# Calculated minimum optical phonon frequency, volume per atom, maximum zone-centre phonon frequency without LO shift and density for crystals of space group P6_3/mmc

Calculated minimum optical phonon frequency, volume per atom, maximum zone-centre phonon frequency without LO shift and density for 18 crystals of space group P6_3/mmc. Method PET-MAD-S 1.6, program UPET.

```
crystal  min. optical phonon at Γ (cm⁻¹)  volume per atom (Å³)  max. phonon at Γ, no LO shift (cm⁻¹)  density (g/cm³)
IrSiGe                           -141.74                  14.6                                   283           11.122
LiAuTe                            -88.37                  24.0                                   201            7.655
BeAgAs                            -61.08                  17.2                                   582            6.185
Zr3C2                             -27.32                  16.0                                   583            6.164
K2HgAs                             31.02                  31.5                                   140            4.664
NaPd2                              32.07                  17.7                                   283            7.355
SrIn2P2                            34.84                  26.4                                   283            4.766
InCuO2                             35.72                  13.6                                   713            6.400
Na3Sb                              41.25                  29.0                                   207            2.727
RbCl                               43.49                  44.6                                   135            2.252
Li3Sb                              57.40                  19.6                                   425            3.019
WMo2N3                             69.33                  10.0                                   592           11.575
LiBeAs                             71.75                  15.8                                   617            3.191
TaMo2N3                            71.96                  10.3                                   528           11.173
Hf2S                               73.30                  19.4                                   312           11.087
NbMo2N3                            89.00                  10.3                                   541            8.798
CaCuN                             119.97                  13.4                                   288            4.865
Ti2SiN                            122.56                  12.4                                   560            4.613
```

Crystals with a higher maximum zone-centre phonon frequency without LO shift mostly have a smaller volume per atom. LiBeAs and TaMo2N3 go against the trend. Maximum zone-centre phonon frequency without LO shift: 617 cm⁻¹ and 528 cm⁻¹. Volume per atom: 15.8 Å³ and 10.3 Å³, so the volume per atom of LiBeAs is larger. The 5 crystals that contain nitrogen average 11.3 Å³ in volume per atom. The others average 22.3 Å³.

Where the phonon table shows a negative frequency, the frequency is imaginary, and the structure is not stable in the form listed.